Below are the Poisson's ratio, mean nearest-neighbour distance and elastic constant C11 of 7 crystals that contain vanadium. They were calculated with the unnamed code, using r2SCAN.

```
crystal       structure  Poisson's ratio  mean nearest-neighbour distance (Å)  C11 (GPa)
VWGe               I4mm            0.338                                2.659      306.9
Ti2V2Si4As3P       I4mm            0.198                                2.529      342.5
TaNb2VC4          I-4m2            0.222                                2.182      677.2
Hf2VCN2            P3m1            0.221                                2.172      476.0
VW3N4             P-6m2            0.275                                2.146      681.9
TiV2MoN4           P3m1            0.226                                2.086      571.1
VO                Pm-3m            0.252                                1.946      613.8
```

VWGe had the highest Poisson's ratio in the table (0.338), and Ti2V2Si4As3P had the lowest Poisson's ratio (0.198). No clear relation between Poisson's ratio and elastic constant C11 was seen in this table.